## Table of density and volume per atom for crystals that contain tin

For 15 crystals that contain tin, we calculated the density and volume per atom with SevenNet-0, using SevenNet. The results are collected in the table.

```
crystal                    density (g/cm³)  volume per atom (Å³)
SiSnC (P3m1)                           5.1                 17.33
ZrTiSn2O6 (Amm2)                       5.4                 14.42
GeSnO4 (P2_1)                          3.6                 19.43
Sr2ZrSnO6 (I4/m)                       5.7                 14.08
InAgAu2Sn (P3m1)                      10.8                 22.52
ScFe6Sn6 (P6/mmm)                      8.1                 17.18
CaSnO3 (cubic perovskite)              5.1                 13.45
CuSn (NiAs type)                       7.8                 19.37
FeSnBi2O6 (Cm)                         7.7                 14.77
CsRbSnBr4Cl2 (I-4m2)                   3.7                 36.56
Cu3AuSn4 (P2/m)                        8.8                 20.37
LaTiRuSnO6 (F-43m)                     6.7                 12.43
MnCu2SnS4 (I-42m)                      4.3                 20.63
Li13Sn5 (P-3m1)                        3.5                 18.09
Si4GeSn2C5 (P3m1)                      4.8                 13.92
```

For these crystals, knowing the density tells you little about the volume per atom. The density of a crystal is its mean atomic mass divided by its volume per atom. Taking the mass in u and the volume in Å³, we multiply the quotient by 1.6605 to obtain g/cm³. Of all crystals in the table, CsRbSnBr4Cl2 has the largest volume per atom (36.56 Å³), and LaTiRuSnO6 has the smallest volume per atom (12.43 Å³).

The calculations say nothing about whether each of these crystals can be made. Some of them have so far existed only on paper.